Films with (001) faces that contain platinum: surface energy and mean nearest-neighbour distance

The following table gives the surface energy and mean nearest-neighbour distance for 14 films with (001) faces that contain platinum. Every entry is the result of a PET-OMat-S calculation performed with UPET.

```
crystal        crystal structure    film  surface energy (J/m²)  mean nearest-neighbour distance (Å)
Co5Pt(001)                  P2/m  18.4 Å                    2.3                               2.4821
Cu2Pt(001)                I4/mmm   4.9 Å                    1.6                               2.6082
PtP2(001)                   Pa-3   5.7 Å                    1.1                               2.2098
PtSn4(001)                  Ccce  13.1 Å                    0.5                               2.7328
Pt4Ru(001)                  Immm  13.8 Å                    1.8                               2.7079
Ni2Pt(001)                  Immm   7.7 Å                    2.0                               2.5101
PtSi(001)                   Pnma  14.8 Å                    1.4                               2.4329
AlPt(001)                  P2_13   4.9 Å                    1.3                               2.5147
Ni3Pt2(001)                 C2/m   8.3 Å                    2.1                               2.5096
Pt2Mo(001)                  Immm   8.3 Å                    2.1                               2.7311
PtRuSiGe(001)               P2_1  14.8 Å                    1.3                               2.3979
VNiPt(001)                  C2/c   6.4 Å                    2.0                               2.5497
PtBi2(001)                  Pa-3  10.3 Å                    0.3                               2.7733
ZnPt(001)                  P2_13   9.7 Å                    1.1                               2.5649
```

Of the crystals in the table, Co5Pt(001) has the highest surface energy, 2.3 J/m², and PtBi2(001) the lowest, 0.3 J/m². For these crystals, surface energy and mean nearest-neighbour distance seem to vary independently of one another. I have separated the 3 crystals that contain nickel from the rest. Their mean surface energy is 2.0 J/m², against 1.3 J/m² for the others.